For 20 point defects in crystals that contain aluminium, we worked out the outward shift of the neighbours and defect formation energy. The method was MACE-MPA-0+D3(BJ), and the program was MACE. The table shows the values.

<table>
<tr><th>crystal</th><th>crystal structure</th><th>defect</th><th>mean outward shift of neighbours (Å)</th><th>defect formation energy (eV)</th></tr>
<tr><td>Al2InAs3</td><td>P3m1</td><td>In vacancy, cell of 23 atoms</td><td>-0.427</td><td>2.3</td></tr>
<tr><td>AlInO3</td><td>R32</td><td>In vacancy, cell of 39 atoms</td><td>0.090</td><td>6.9</td></tr>
<tr><td>AlGa2Sb3</td><td>P3m1</td><td>Al-on-Sb antisite (next to 3 Al and 1 Ga), cell of 24 atoms</td><td>-0.087</td><td>1.6</td></tr>
<tr><td>Al2GaAsP2</td><td>P3m1</td><td>Ga-on-As antisite, cell of 24 atoms</td><td>0.007</td><td>1.7</td></tr>
<tr><td>Sc3Al2N5</td><td>C2/m</td><td>Al-on-Sc antisite (site 1 of 2), cell of 30 atoms</td><td>-0.074</td><td>1.6</td></tr>
<tr><td>AlGa3Sb4</td><td>Amm2</td><td>Al vacancy, cell of 31 atoms</td><td>-0.311</td><td>1.4</td></tr>
<tr><td>Al5AsP4</td><td>I-4</td><td>As vacancy, cell of 39 atoms</td><td>-0.400</td><td>3.4</td></tr>
<tr><td>Al2BAs3</td><td>P3m1</td><td>Al vacancy (site 2 of 2), cell of 23 atoms</td><td>-0.321</td><td>2.2</td></tr>
<tr><td>GaAlP2</td><td>P-4m2</td><td>P vacancy, cell of 31 atoms</td><td>-0.391</td><td>3.0</td></tr>
<tr><td>AlGa2As3</td><td>P3m1</td><td>As-on-Al antisite, cell of 24 atoms</td><td>0.071</td><td>1.9</td></tr>
<tr><td>ZnAlInSe4</td><td>I-4</td><td>In-on-Al antisite, cell of 35 atoms</td><td>0.193</td><td>0.9</td></tr>
<tr><td>Al3Ga2InAs6</td><td>Pm</td><td>As vacancy (site 3 of 6), cell of 23 atoms</td><td>-0.334</td><td>2.5</td></tr>
<tr><td>Al4GaP5</td><td>R3m</td><td>P-on-Al antisite (site 2 of 4), cell of 30 atoms</td><td>-0.112</td><td>2.6</td></tr>
<tr><td>Ba2NbAlO6</td><td>P4/mmm</td><td>O vacancy (next to 2 Nb), cell of 29 atoms</td><td>0.064</td><td>5.5</td></tr>
<tr><td>AlAs</td><td>zinc blende</td><td>As-on-Al antisite, cell of 32 atoms</td><td>0.056</td><td>2.6</td></tr>
<tr><td>Zn3AlInO6</td><td>R3m</td><td>O vacancy (site 6 of 6), cell of 32 atoms</td><td>-0.170</td><td>4.8</td></tr>
<tr><td>ScAlN2</td><td>P4/mmm</td><td>N vacancy (next to 2 Al and 4 Sc), cell of 31 atoms</td><td>0.075</td><td>2.9</td></tr>
<tr><td>AlGaO3</td><td>R-3</td><td>Al-on-Ga antisite, cell of 40 atoms</td><td>-0.054</td><td>-2.8</td></tr>
<tr><td>AlIn3SbP3</td><td>R3m</td><td>Al vacancy, cell of 31 atoms</td><td>-0.106</td><td>3.2</td></tr>
<tr><td>ScAlGaInO6</td><td>R3</td><td>Ga vacancy, cell of 39 atoms</td><td>0.183</td><td>8.7</td></tr>
</table>

The largest outward shift of the neighbours belongs to the In-on-Al antisite in ZnAlInSe4, with 0.193 Å. The smallest outward shift of the neighbours belongs to the In vacancy in Al2InAs3, with -0.427 Å. For these crystals, the outward shift of the neighbours does not follow the defect formation energy in any clear way. 3 crystals in the table contain scandium. Their mean outward shift of the neighbours is 0.061 Å. The other crystals have a mean outward shift of the neighbours of -0.131 Å.

The defects are neutral. Their energies are for atoms exchanged with the pure elements.